The values in the table below are the maximum zone-centre phonon frequency without LO shift and refractive index of 10 crystals of space group Amm2 that contain oxygen, calculated with r2SCAN using the unnamed code.

```
crystal    max. phonon at Γ, no LO shift (cm⁻¹)  long-wavelength refractive index
BaCaTi2O6                                766.56                             2.305
BaCaZr2O6                                772.18                             2.066
BaCaSn2O6                                787.86                             2.011
SrTiO3                                   549.01                             2.346
BaCaHf2O6                                795.72                             2.037
KNbO3                                    606.20                             2.212
KLaTi2O6                                 745.05                             2.402
KLaHf2O6                                 780.39                             2.056
ZrGePb2O6                                751.70                             2.300
BaSrTi2O6                                721.97                             2.327
```

No crystal in the table has a maximum zone-centre phonon frequency without LO shift above that of BaCaHf2O6, which is 795.72 cm⁻¹, or below that of SrTiO3, which is 549.01 cm⁻¹. The refractive index tends to move opposite to the maximum zone-centre phonon frequency without LO shift, in the sense that crystals whose maximum zone-centre phonon frequency without LO shift is higher mostly have a lower refractive index.

BaCaTi2O6 and KNbO3 go against the trend. With a maximum zone-centre phonon frequency without LO shift of 766.56 cm⁻¹, BaCaTi2O6 lies above KNbO3 at 606.20 cm⁻¹, while its refractive index is higher, at 2.305 against 2.212. With each step down the group for the one element that changes, the maximum zone-centre phonon frequency without LO shift increases, as the series BaCaTi2O6 766.56 cm⁻¹, BaCaZr2O6 772.18 cm⁻¹, BaCaHf2O6 795.72 cm⁻¹ shows. The mean maximum zone-centre phonon frequency without LO shift is 780.58 cm⁻¹ for the 4 crystals that contain calcium and 692.39 cm⁻¹ for all the others.